## Computed density, c-axis Drude plasma energy and c-axis product of resistivity and mean free path of crystals of two elements

Below are 7 crystals of two elements. Their density, c-axis Drude plasma energy and c-axis product of resistivity and mean free path come from PBEsol calculations carried out in GPAW.

```
crystal	density (g/cm³)	c-axis Drude plasma energy (eV)	c-axis product of resistivity and mean free path (×10⁻¹⁶ Ω m²)
PtRh (P4/mmm)	17.263	9.3	3.141
PtIr (R-3m)	22.138	8.8	3.907
WN (WC type)	16.330	9.0	4.808
Al3Ag (I4/mmm)	4.755	9.9	7.192
Cu2Pt (I4/mmm)	14.070	6.6	10.290
GaAg3 (P-3m1)	9.864	7.8	10.915
LaSi2 (I4/mmm)	4.398	5.3	11.559
```

Among these crystals, LaSi2 has the lowest density, 4.398 g/cm³, while that of PtIr is highest, 22.138 g/cm³. Crystals with a higher density mostly have a smaller c-axis product of resistivity and mean free path. PtIr and PtRh go against this tendency: PtIr has the higher density (22.138 g/cm³ against 17.263 g/cm³), yet its c-axis product of resistivity and mean free path, 3.907 ×10⁻¹⁶ Ω m², is larger than that of PtRh, 3.141 ×10⁻¹⁶ Ω m². Of the crystals listed, 3 contain platinum. Their mean density is 17.824 g/cm³, compared with 8.837 g/cm³ for the others.